### Maximum shift of a host atom and outward shift of the neighbours of point defects in crystals that contain indium

The table lists 9 point defects in crystals that contain indium with their maximum shift of a host atom and outward shift of the neighbours. All values were calculated with PBEsol in VASP.

| crystal | crystal structure | defect | max. shift of a host atom (Å) | mean outward shift of neighbours (Å) |
|---|---|---|---|---|
| Ga5InAs5P | P3m1 | Ga vacancy (site 5 of 5), cell of 35 atoms | 2.1 | -0.56 |
| InAlSb2 | Pmn2_1 | In vacancy, cell of 31 atoms | 0.6 | -0.47 |
| In5As2P3 | Imm2 | P vacancy (site 1 of 2), cell of 29 atoms | 0.4 | -0.25 |
| Al5InSb6 | Pm | Al vacancy (site 5 of 5), cell of 23 atoms | 0.3 | -0.24 |
| Zn3AlInO6 | R3m | Zn vacancy (site 2 of 3), cell of 32 atoms | 0.3 | 0.25 |
| Al3GaIn2N6 | Cm | Al vacancy (site 1 of 3), cell of 35 atoms | 0.3 | 0.25 |
| In4SbAs3 | P-43m | As-on-In antisite, cell of 32 atoms | 0.2 | -0.04 |
| InGaZnO4 | R3m | O vacancy (next to 1 Ga and 3 In), cell of 27 atoms | 0.1 | -0.01 |
| AlGaInSb3 | P3m1 | Al-on-Ga antisite, cell of 24 atoms | 0.0 | 0.01 |

- On the whole, a crystal with a larger maximum shift of a host atom has a smaller outward shift of the neighbours. This is a tendency, not a law.
- The Zn vacancy in Zn3AlInO6 is an exception. Its maximum shift of a host atom is larger than that of the O vacancy in InGaZnO4 (0.3 Å against 0.1 Å). Yet its outward shift of the neighbours is larger: 0.25 Å against -0.01 Å.
- Likewise, compare the Al vacancy in Al3GaIn2N6 with the As-on-In antisite in In4SbAs3. With 0.3 Å, the Al vacancy in Al3GaIn2N6 has the larger maximum shift of a host atom, while the As-on-In antisite in In4SbAs3 has 0.2 Å. Still, the outward shift of the neighbours of the Al vacancy in Al3GaIn2N6 is larger: 0.25 Å, whereas the As-on-In antisite in In4SbAs3 has -0.04 Å.
- The maximum shift of a host atom ranges from 0.0 Å for the Al-on-Ga antisite in AlGaInSb3 to 2.1 Å for the Ga vacancy in Ga5InAs5P.